**Crystals of three elements: band gap, effective hole mass and effective electron mass**

Calculations with mBEEF in VASP 6.6.1 gave the band gap, effective hole mass and effective electron mass of 8 crystals of three elements, which are listed in the table. Relaxed structures were taken from prior HSE06 calculations.

| crystal | structure | band gap (eV) | hole mass (mₑ) | electron mass (mₑ) |
|---|---|---|---|---|
| LuNbO4 | I4_1/a | 4.265 | 2.15 | 2.2 |
| NbBiO4 | I4_1/a | 3.219 | 1.27 | 1.0 |
| Mg2PN3 | Cmc2_1 | 4.572 | 1.20 | 0.4 |
| AlCuS2 | R-3m | 2.105 | 0.78 | 0.4 |
| YCuS2 | R-3m | 2.454 | 0.71 | 0.8 |
| GaCuS2 | R-3m | 1.108 | 0.68 | 0.3 |
| ScCuS2 | R-3m | 1.756 | 0.56 | 0.8 |
| AgSbS | Pnma | 0.472 | 0.25 | 0.1 |

In most pairs of crystals, the one with the larger effective hole mass also had the larger effective electron mass. An example that did not follow was Mg2PN3 against YCuS2. The effective hole mass was 1.20 mₑ for Mg2PN3 and 0.71 mₑ for YCuS2, yet the effective electron mass of Mg2PN3 (0.4 mₑ) was smaller than that of YCuS2 (0.8 mₑ). AlCuS2 compared with ScCuS2 is an exception too. Although the effective hole mass of AlCuS2 is larger (0.78 mₑ against 0.56 mₑ), its effective electron mass is smaller: 0.4 mₑ against 0.8 mₑ. The 5 crystals that contain sulfur had a mean effective electron mass of 0.5 mₑ, the others one of 1.2 mₑ. The largest effective electron mass in the table belonged to LuNbO4 (2.2 mₑ), the smallest to AgSbS (0.1 mₑ).